# Band gaps across crystals of space group C222 that contain oxygen

Calculations with PBE in Quantum ESPRESSO supplied the band gaps for the 15 crystals of space group C222 that contain oxygen listed here. Relaxation of the crystal structures preceded these calculations and was carried out with PBEsol. Unlike the other columns, the mean atomic mass was not calculated but derived from each formula.

\begin{tabular}{lrr}
\hline
crystal & mean atomic mass (u) & band gap (eV) \\
\hline
ZrHf2O6 & 60 & 4.55 \\
Hf2GeO6 & 58 & 4.46 \\
ZrHf2TiO8 & 52 & 3.09 \\
Hf2CO6 & 52 & 4.43 \\
TaNb2VO8 & 45 & 0.00 \\
ZrHfTi2O8 & 41 & 2.30 \\
Sc2TaNbO8 & 41 & 2.43 \\
Nb3VO8 & 38 & 0.00 \\
HfTi3O8 & 38 & 2.33 \\
HfSi2O6 & 37 & 5.02 \\
TiNb2VO8 & 34 & 0.00 \\
Ti2NbO6 & 32 & 0.00 \\
ZrTi2O6 & 31 & 3.76 \\
Ti2NbVO8 & 31 & 0.00 \\
Si2GeO6 & 25 & 4.68 \\
\hline
\end{tabular}

Those 6 crystals that contain niobium average 0.41 eV in band gap, while the remaining ones average 3.85 eV. Knowing the mean atomic mass of one of these crystals says little about its band gap.

Not every crystal in this list is known to be obtainable, and calculations of this sort cannot decide the question. A few exist only on paper.